Computed formation energy, density and volume per atom for a set of crystals that contain palladium

What follows is a table of formation energy, density and volume per atom for 7 crystals that contain palladium, computed with UPET at the PET-OMat-S level. The column with the mean atomic mass is taken from the formula of each crystal rather than from the calculations.

| crystal | formation energy (eV/atom) | density (g/cm³) | mean atomic mass (u) | volume per atom (Å³) |
|---|---|---|---|---|
| Au5Pd3 (I4/mmm) | -0.1014 | 16.05 | 163 | 16.9 |
| CoNi4Pd2Pt (P4mm) | -0.0004 | 11.52 | 88 | 12.6 |
| NiPd3 (C2/c) | 0.0227 | 10.97 | 94 | 14.3 |
| Ni5Pd3 (I4/mmm) | 0.0390 | 10.09 | 77 | 12.6 |
| CoNi2Pd (I-4m2) | 0.0406 | 9.77 | 71 | 12.0 |
| Cu2PdSn (Pmn2_1) | -0.2092 | 9.68 | 88 | 15.1 |
| PdSn (Pnma) | -0.5223 | 9.39 | 113 | 19.9 |

The volume per atom ranges from 12.0 Å³ for CoNi2Pd up to 19.9 Å³ for PdSn. In general, the volume per atom runs against the formation energy: where the formation energy is higher, the volume per atom is usually smaller. Set against Cu2PdSn, Au5Pd3 breaks the pattern: with -0.1014 eV/atom its formation energy is higher than the -0.2092 eV/atom of Cu2PdSn, but with 16.9 Å³ its volume per atom is larger than the 15.1 Å³ of Cu2PdSn.